### Point defects in crystals that contain silicon: gap between filled and empty levels, maximum atomic spin moment and distance to the site's neighbours

The table below lists the gap between filled and empty levels, maximum atomic spin moment and distance to the site's neighbours of 9 point defects in crystals that contain silicon, all calculated with PBEsol in the unnamed plane-wave code.

```
crystal	crystal structure	defect	gap between filled and empty levels (eV)	max. spin moment of an atom (μB)	mean distance to neighbours (Å)
SiO2	I-42d	6.25% Fe	0.82	2.88	1.7661
Ni2SiO4	spinel	Cl-doped, cell of 28 atoms	0.00	1.54	2.1429
In2Si2O7	C2/m	Ag-doped, cell of 33 atoms	0.30	0.75	2.1896
Ga4SiSnO10	Amm2	5% N	0.47	0.53	1.9309
ZnSiO3	R-3	Ag-doped, cell of 40 atoms	0.00	0.43	2.1247
Si3N4	P31c	Ag-doped, cell of 56 atoms	0.20	0.22	2.0420
SiGeO4	C2	Bi-doped, cell of 36 atoms	0.36	0.17	2.1081
SiN2	Pa-3	Bi-doped, cell of 48 atoms	0.00	0.14	2.1924
ScInSi2O7	C2	Zn-doped, cell of 44 atoms	0.00	0.11	2.1428
```

The distance to the site's neighbours and the gap between filled and empty levels run roughly against each other: a larger distance to the site's neighbours usually comes with a smaller gap between filled and empty levels. Ag-doped In2Si2O7 and Ag-doped ZnSiO3 go against this trend. Ag-doped In2Si2O7 has the larger distance to the site's neighbours of the two (2.1896 Å against 2.1247 Å), yet its gap between filled and empty levels, 0.30 eV, is larger than that of Ag-doped ZnSiO3, 0.00 eV. In distance to the site's neighbours, Ag-doped ZnSiO3 and Bi-doped SiGeO4 hardly differ (2.1247 Å against 2.1081 Å). In gap between filled and empty levels, however, they are well apart, at 0.00 eV and 0.36 eV.